Using MACE 0.3.16 and MACE-MPA-0, we calculated the volume per atom and density for 14 crystals that contain aluminium, and the table shows the results. The mean atomic mass is simply worked out from the formula, not calculated like the other properties.

| crystal | structure | volume per atom (Å³) | mean atomic mass (u) | density (g/cm³) |
|---|---|---|---|---|
| AlRh | P3m1 | 14.582 | 65 | 7.395 |
| Al8NiCuIr2 | C222 | 15.155 | 60 | 6.597 |
| TiAlCo2 | Heusler | 12.384 | 48 | 6.460 |
| AlIn5N6 | R3 | 15.052 | 57 | 6.299 |
| MnAl2Co | P4/mmm | 12.188 | 42 | 5.717 |
| Al2Ru | P4/mmm | 16.779 | 52 | 5.114 |
| Y2ScAlN4 | Cm | 12.768 | 38 | 4.971 |
| Sc3AlGaN5 | Imm2 | 10.566 | 30 | 4.740 |
| Al2GaIn2As5 | R3m | 25.792 | 73 | 4.687 |
| TiAl8Ag3 | C222 | 18.100 | 49 | 4.490 |
| PrYAl4 | F-43m | 21.204 | 56 | 4.408 |
| Al2In2As3P | R3m | 25.513 | 67 | 4.388 |
| Sc3AlN4 | Cmmm | 10.774 | 27 | 4.198 |
| AlGa2InS6 | R3 | 19.388 | 47 | 4.056 |

Al2GaIn2As5 has the largest volume per atom in the table, at 25.792 Å³, and Sc3AlGaN5 the smallest, at 10.566 Å³. Here mean atomic mass and volume per atom go hand in hand. Where the mean atomic mass is higher, the volume per atom is usually larger too. Compare AlRh with AlGa2InS6. AlRh has a higher mean atomic mass, 65 u against 47 u, and still its volume per atom, at 14.582 Å³, is smaller than that of AlGa2InS6, at 19.388 Å³.